# Net spin moment per atom and density of states near the Fermi level across crystals of space group C2

Take 7 crystals of space group C2. Their net spin moment per atom and density of states near the Fermi level were worked out with PBE in VASP 6.6.1, and that is what the table shows. The mean atomic mass column is different from the others, since it comes straight from the formula rather than from any calculation.

```json
[
  {"crystal": "Co3RuN", "net moment per atom (μB)": 0.7, "mean atomic mass (u)": 58.38, "DOS within 0.2 eV of the Fermi level (states/eV per atom)": 1.28},
  {"crystal": "Fe2CoNi3", "net moment per atom (μB)": 1.5, "mean atomic mass (u)": 57.78, "DOS within 0.2 eV of the Fermi level (states/eV per atom)": 0.95},
  {"crystal": "Fe3RuN", "net moment per atom (μB)": 1.3, "mean atomic mass (u)": 56.52, "DOS within 0.2 eV of the Fermi level (states/eV per atom)": 0.90},
  {"crystal": "Ti3Sn3S2O2", "net moment per atom (μB)": 0.1, "mean atomic mass (u)": 59.58, "DOS within 0.2 eV of the Fermi level (states/eV per atom)": 0.60},
  {"crystal": "Ti3Pb3S2O2", "net moment per atom (μB)": 0.1, "mean atomic mass (u)": 86.13, "DOS within 0.2 eV of the Fermi level (states/eV per atom)": 0.56},
  {"crystal": "K2FeCoSe4", "net moment per atom (μB)": 0.1, "mean atomic mass (u)": 63.61, "DOS within 0.2 eV of the Fermi level (states/eV per atom)": 0.49},
  {"crystal": "V2In2S3O3", "net moment per atom (μB)": 0.4, "mean atomic mass (u)": 47.57, "DOS within 0.2 eV of the Fermi level (states/eV per atom)": 0.41}
]
```

Looking across the table, a larger net spin moment per atom tends to come with a lower mean atomic mass. Compare Fe2CoNi3 with V2In2S3O3. The net spin moment per atom is larger for Fe2CoNi3 (1.5 μB against 0.4 μB), but the mean atomic mass of Fe2CoNi3 is higher (57.78 u against 47.57 u). The mean net spin moment per atom is 0.2 μB for the 3 crystals that contain sulfur and 0.9 μB for all the rest.